Table of defect formation energy, maximum shift of a host atom and outward shift of the neighbours for point defects in crystals that contain silicon

Using CP2K and PBE, we calculated the defect formation energy, maximum shift of a host atom and outward shift of the neighbours of 12 point defects in crystals that contain silicon, and the table that follows lists them for each crystal.

| crystal | crystal structure | defect | defect formation energy (eV) | max. shift of a host atom (Å) | mean outward shift of neighbours (Å) |
|---|---|---|---|---|---|
| SiGe2 | C2/m | Si vacancy (next to 2 Ge and 2 Si), cell of 35 atoms | 2.32 | 2.06 | -0.5 |
| Si14GeSn | Amm2 | Si vacancy (site 1 of 7), cell of 31 atoms | 2.50 | 1.25 | -0.3 |
| SiGeO4 | C222_1 | Si vacancy, cell of 23 atoms | 14.00 | 0.53 | -0.2 |
| Si4GeSn3 | R3m | Si vacancy (site 3 of 4), cell of 31 atoms | 1.28 | 0.37 | -0.2 |
| Si3Ge5 | P3m1 | Si vacancy (site 3 of 3), cell of 31 atoms | 2.06 | 0.28 | -0.1 |
| Si3Ge3N8 | Pm | N vacancy (site 4 of 8), cell of 27 atoms | 2.27 | 0.10 | -0.1 |
| Si3Ge4C | P3m1 | Si vacancy (site 1 of 3), cell of 31 atoms | 1.81 | 0.37 | -0.1 |
| CoNiSi4 | R-3m | Co vacancy, cell of 23 atoms | 2.70 | 0.14 | -0.1 |
| Ta2Si | antifluorite | Ta vacancy, cell of 23 atoms | 0.99 | 0.04 | 0.0 |
| Ti4Si3Ge | Fmmm | Ti vacancy (site 2 of 2), cell of 31 atoms | 1.71 | 0.13 | 0.0 |
| SiGe3 | P-4m2 | Ge-on-Si antisite, cell of 32 atoms | 0.01 | 0.05 | 0.0 |
| WSiGe | I4mm | Ge-on-W antisite, cell of 27 atoms | 3.72 | 0.08 | 0.1 |

Crystals with a larger outward shift of the neighbours tend to have a smaller maximum shift of a host atom. Not every pair follows the trend. Compare the Ge-on-W antisite in WSiGe and the Ta vacancy in Ta2Si: the outward shift of the neighbours is 0.1 Å for the Ge-on-W antisite in WSiGe and 0.0 Å for the Ta vacancy in Ta2Si, while the maximum shift of a host atom is 0.08 Å and 0.04 Å, so here the maximum shift of a host atom is larger for the crystal whose outward shift of the neighbours is larger. The maximum shift of a host atom is largest for the Si vacancy in SiGe2, at 2.06 Å, and smallest for the Ta vacancy in Ta2Si, at 0.04 Å.